**Crystals of space group Cm that contain nitrogen: calculated volume per atom and formation energy**

Calculations with PET-OMat-S in UPET 0.3.1 supply the volume per atom and formation energy of 17 crystals of space group Cm that contain nitrogen, and the table collects the results.

| crystal | volume per atom (Å³) | formation energy (eV/atom) |
|---|---|---|
| TaNb3As2N2 | 14.3 | -0.6537 |
| YGa5N6 | 12.8 | -0.6066 |
| YScAl8In2N12 | 12.2 | -1.2229 |
| ZrCr4Mo3N8 | 9.5 | -0.6005 |
| TaNb5CN2 | 13.9 | -0.7564 |
| Ti2Nb3CrN6 | 10.2 | -1.1264 |
| Sc2Ga3BN6 | 11.4 | -0.8049 |
| Sc4Ga3N7 | 10.9 | -1.0977 |
| AlGa5N6 | 11.6 | -0.6734 |
| Zr2HfTiN4 | 11.5 | -1.7805 |
| ScAl2B5N8 | 8.0 | -0.8921 |
| ScGaInN3 | 14.0 | -0.7012 |
| B4AsN3 | 7.7 | -0.3758 |
| Ti2VCr2N5 | 9.1 | -1.0991 |
| Hf2Ta3CN4 | 11.3 | -1.2108 |
| Al3Ga2In3N8 | 12.8 | -0.5800 |
| Ta2W4CN5 | 10.6 | -0.5153 |

Knowing the formation energy of a crystal in this table tells us little about its volume per atom, since the two are not related in any evident way.